Comparing crystals of space group C2/m by density, isotopically pure lattice thermal conductivity at 300 K and volume per atom

Below you will find 8 crystals of space group C2/m. Their density, isotopically pure lattice thermal conductivity at 300 K and volume per atom were calculated with PET-OMat-S, and UPET was the program used.

| crystal | density (g/cm³) | lattice thermal conductivity at 300 K, single isotopes (W/(m K)) | volume per atom (Å³) |
|---|---|---|---|
| Sc2AlIn2N5 | 6.0 | 4 | 11.56 |
| SiGePb | 6.1 | 6 | 27.90 |
| ScIn2Cu3O6 | 5.6 | 12 | 13.88 |
| GaIn2Cu3O6 | 6.1 | 12 | 13.22 |
| AlIn2Cu3O6 | 5.9 | 13 | 12.77 |
| SiSn3O8 | 6.2 | 15 | 11.34 |
| HfSn3O8 | 7.2 | 20 | 12.66 |
| GeSn3O8 | 6.5 | 21 | 11.87 |

Next, compare isotopically pure lattice thermal conductivity at 300 K and density. In this table, a higher isotopically pure lattice thermal conductivity at 300 K usually goes along with a higher density. Exceptions do occur, such as AlIn2Cu3O6 compared with SiGePb. With 13 W/(m K) against 6 W/(m K), AlIn2Cu3O6 has the higher isotopically pure lattice thermal conductivity at 300 K, but its density (5.9 g/cm³) is lower than that of SiGePb (6.1 g/cm³).